**Crystals of space group I-4m2: band gaps**

Below are the calculated band gaps of 11 crystals of space group I-4m2. The calculations used r2SCAN+D3(BJ) as implemented in GPAW 26.7.0. The geometries of the crystals come from an earlier relaxation with PBEsol. The mean atomic mass is not a result of the calculations, but follows directly from the chemical formula.

| crystal | band gap (eV) | mean atomic mass (u) |
|---|---|---|
| Ga3SbAs2 | 0.5 | 80.1 |
| Ge2Sn3C | 0.0 | 85.6 |
| Al2InN3 | 2.2 | 35.1 |
| GaIn2P3 | 1.3 | 65.4 |
| Al2GaAs3 | 1.7 | 58.1 |
| SrLiGaP2 | 1.0 | 45.2 |
| RbAlH4 | 4.4 | 19.4 |
| AlGa2Sb3 | 0.8 | 88.6 |
| Ga3AsP2 | 1.8 | 57.7 |
| Al3SbAs2 | 1.5 | 58.8 |
| In3SbAs2 | 0.0 | 102.7 |

In most pairs of crystals, the one with the larger band gap has the lower mean atomic mass. A departure from this pattern is seen for Al2GaAs3 and SrLiGaP2. Their band gaps are 1.7 eV and 1.0 eV, so Al2GaAs3 has the larger band gap, but the mean atomic masses are 58.1 u and 45.2 u, so the mean atomic mass of Al2GaAs3 is higher.

The mean band gap is 2.1 eV for the 5 crystals that contain aluminium and 0.8 eV for all other entries. The band gap falls steadily along Al3SbAs2 1.5 eV, Ga3SbAs2 0.5 eV, In3SbAs2 0.0 eV, a series in which one element moves down its group of the periodic table.